### Calculated density of states near the Fermi level and formation energy for crystals that contain lead

We used GPAW with r2SCAN to calculate the density of states near the Fermi level and formation energy of 10 crystals that contain lead. The table shows what came out.

```
crystal      structure  DOS within 0.2 eV of the Fermi level (states/eV per atom)  formation energy (eV/atom)
Ba3Al2Pb2         Immm                                                      0.325                       −0.60
HgPb2Te3          Immm                                                      0.262                       −0.33
Cu2HgPbSeS3         Cm                                                      0.237                       −0.31
Mg4PbBi2P2      P4/mmm                                                      0.557                       −0.27
AgSnPb            Fmmm                                                      0.383                        0.08
GePb             P-3m1                                                      0.121                        0.20
Si5GePb2          Cmm2                                                      0.033                        0.25
Ge5Pb3            C222                                                      0.454                        0.29
GePb2C             R3m                                                      0.223                        0.94
PtSnPb4C4         P3m1                                                      0.456                        1.05
```

Comparing the formation energy with the density of states near the Fermi level does not show a clear pattern for these crystals.